**Net spin moment per atom, formation energy and volume per atom of crystals that contain manganese**

Listed here are 7 crystals that contain manganese together with their net spin moment per atom, formation energy and volume per atom, which were obtained from PBE calculations in VASP 6.6.1. The column of mean atomic masses is derived from the formulas rather than computed.

```
crystal               mean atomic mass (u)  net moment per atom (μB)  formation energy (eV/atom)  volume per atom (Å³)
Na3MnInTl (C222_1)                   73.85                     0.000                       0.171                 27.87
ZrMn6Ga2Sn4 (P6/mmm)                 79.63                     0.000                      −0.104                 16.68
YMn2Ni3 (P6/mmm)                     62.48                     1.346                      −0.181                 14.93
HfMn6Al2Ga4 (Immm)                   64.69                     0.646                      −0.200                 13.94
YMn4Ga8 (I4/mmm)                     66.65                     0.673                      −0.251                 15.52
ScMnSiGe2 (Cmmm)                     54.65                     0.000                      −0.270                 17.16
Mn6SnP4 (P-6m2)                      52.02                     0.719                      −0.406                 12.47
```

Moving to entries with a larger net spin moment per atom, one usually finds that the volume per atom is smaller. Compared with HfMn6Al2Ga4, YMn2Ni3 has a larger net spin moment per atom (1.346 μB vs. 0.646 μB) and still a larger volume per atom (14.93 Å³ vs. 13.94 Å³), contrary to the trend.